### Distance to the site's neighbours and change in volume per atom in a set of point defects in crystals that contain oxygen

We calculated the distance to the site's neighbours and change in volume per atom of 18 point defects in crystals that contain oxygen with SevenNet-0+D3(BJ) in SevenNet, and the table collects the results.

| crystal | crystal structure | defect | mean distance to neighbours (Å) | change in volume (%) |
|---|---|---|---|---|
| Y4ZnP4O | P-43m | Cl-doped, cell of 40 atoms | 2.513 | 1.824 |
| TiO2 | P4_2/mnm | N-doped, cell of 24 atoms | 1.923 | 0.728 |
| Ga3PO7 | R3m | N-doped, cell of 33 atoms | 1.645 | 0.763 |
| Li2TaNbO6 | R3 | Mo-doped, cell of 40 atoms | 1.991 | 0.047 |
| Cs2SrV4O12 | P4/mmm | 8.33% F | 1.966 | 2.052 |
| Ba2H3NO6 | P-62m | Na-doped, cell of 24 atoms | 2.819 | -4.641 |
| Y2O3 | P-3m1 | N-doped, +1% biaxial strain in the (0001) plane, cell of 30 atoms | 2.554 | 0.459 |
| Al3GaO6 | R3 | Sn-doped, cell of 40 atoms | 2.074 | 3.122 |
| CdSb2O6 | P-31m | Mo-doped, cell of 27 atoms | 1.991 | -0.144 |
| MgTiO3 | R-3 | 16.7% N | 2.092 | 1.983 |
| Cs2CuAuO2 | C2/m | Pb-doped, cell of 36 atoms | 2.236 | 1.373 |
| CrO3 | Ama2 | N-doped, cell of 32 atoms | 1.551 | -0.889 |
| Ba2LaRuO6 | R-3 | Cl-doped, cell of 30 atoms | 2.402 | 3.114 |
| LuVO4 | I4_1/amd | S-doped, cell of 36 atoms | 2.028 | 2.523 |
| MgZnO2 | P-6m2 | F-doped, cell of 32 atoms | 2.178 | 1.268 |
| ZrO2 | P4_2/mnm | 6.25% F | 2.306 | 1.018 |
| BaZrO3 | cubic perovskite | 25% Nb | 2.054 | -1.780 |
| ZrTiPb2O6 | Pmm2 | 8.33% P | 2.656 | 7.062 |

Among these crystals, N-doped CrO3 has the smallest distance to the site's neighbours, 1.551 Å, while that of Na-doped Ba2H3NO6 is largest, 2.819 Å. The distance to the site's neighbours and the change in volume per atom vary here without a clear connection. Of the crystals listed, 3 contain barium. Their mean distance to the site's neighbours is 2.425 Å, compared with 2.114 Å for the others.